### Table of c-axis Drude plasma energy, density of states near the Fermi level and product of resistivity and mean free path for crystals of two elements

Here the calculated c-axis Drude plasma energy, density of states near the Fermi level and product of resistivity and mean free path are shown for 15 crystals of two elements. The values come from PBE calculations carried out in SIESTA 5.4.2. Before these calculations, the structures had been relaxed with a different method, PBEsol.

| crystal | c-axis Drude plasma energy (eV) | DOS within 0.2 eV of the Fermi level (states/eV per atom) | resistivity × mean free path (×10⁻¹⁶ Ω m²) |
|---|---|---|---|
| NiRu (R-3m) | 6.706 | 1.328 | 4.6 |
| CuRh (P3m1) | 5.060 | 1.047 | 7.2 |
| Y2C (R-3m) | 1.823 | 0.924 | 17.7 |
| IrRu (R-3m) | 9.610 | 0.895 | 4.0 |
| LaHg2 (P6/mmm) | 6.265 | 0.661 | 12.1 |
| Ti2C (R-3m) | 2.947 | 0.607 | 12.4 |
| NaHg2 (P6/mmm) | 8.128 | 0.315 | 12.6 |
| AlCu (P3m1) | 7.068 | 0.288 | 10.1 |
| CuAu (P4/mmm) | 8.557 | 0.281 | 8.2 |
| TaN (NiAs type) | 4.529 | 0.249 | 15.5 |
| CaSi2 (R-3m) | 2.898 | 0.237 | 39.8 |
| MoC (WC type) | 3.982 | 0.208 | 15.9 |
| Li3Ga2 (R-3m) | 5.282 | 0.181 | 15.3 |
| MoSi2 (I4/mmm) | 2.699 | 0.083 | 54.1 |
| WSi2 (I4/mmm) | 3.014 | 0.082 | 48.5 |

- The highest c-axis Drude plasma energy in the table belongs to IrRu (9.610 eV), and the lowest to Y2C (1.823 eV).
- The c-axis Drude plasma energy mostly runs against the product of resistivity and mean free path, so that a larger product of resistivity and mean free path tends to come with a lower c-axis Drude plasma energy.
- One exception is NaHg2 compared with CuRh: its product of resistivity and mean free path is larger, 12.6 ×10⁻¹⁶ Ω m² against 7.2 ×10⁻¹⁶ Ω m², but its c-axis Drude plasma energy of 8.128 eV is higher than the 5.060 eV of CuRh.
- Taken together, the 3 crystals in the table that contain silicon have a mean c-axis Drude plasma energy of 2.870 eV. For the other crystals, the mean is 5.830 eV.